A table of volume per atom and density for crystals of space group Pm-3n

The table gives calculated volume per atom and density for 17 crystals of space group Pm-3n. The calculations were done in VASP at the PBE level. The mean atomic mass in the table is not a calculated result, since it follows directly from the formula.

| crystal | mean atomic mass (u) | volume per atom (Å³) | density (g/cm³) |
|---|---|---|---|
| Ga | 70 | 19.43 | 6.0 |
| Ni | 59 | 11.13 | 8.8 |
| Ca | 40 | 42.46 | 1.6 |
| MoH3 | 25 | 5.88 | 7.0 |
| Sm3Ta | 158 | 28.52 | 9.2 |
| Mo3H | 72 | 13.61 | 8.8 |
| BeS3 | 26 | 14.57 | 3.0 |
| SiAs3 | 63 | 18.78 | 5.6 |
| Ge3S | 62 | 19.55 | 5.3 |
| Si | 28 | 14.80 | 3.2 |
| Bi3O | 161 | 25.79 | 10.3 |
| W | 184 | 16.40 | 18.6 |
| TaSi3 | 66 | 15.04 | 7.3 |
| LiCl | 21 | 25.90 | 1.4 |
| Ca3As | 49 | 30.26 | 2.7 |
| Mo3Si | 79 | 14.78 | 8.9 |
| RbP3 | 45 | 22.00 | 3.4 |

Most of the time, the crystals whose density is higher are also the ones whose mean atomic mass is higher. One case that goes against this is MoH3 compared with Ca3As. With a density of 7.0 g/cm³ against 2.7 g/cm³, MoH3 has the higher density, but its mean atomic mass of 25 u is lower than the 49 u of Ca3As.

Ca3As has heavier atoms than MoH3 but still the lower density. The reason is the volume per atom: 30.26 Å³ for Ca3As compared with 5.88 Å³ for MoH3. The same thing happens with Ni and Ga. Even though Ni has the higher density, at 8.8 g/cm³ versus 6.0 g/cm³, its mean atomic mass is lower: 59 u for Ni and 70 u for Ga. Even though the atoms of Ga are heavier, Ga is less dense than Ni. This is because each atom takes up more room, 19.43 Å³ against 11.13 Å³, and density is mean atomic mass divided by volume per atom. The density ranges from 1.4 g/cm³ for LiCl up to 18.6 g/cm³ for W.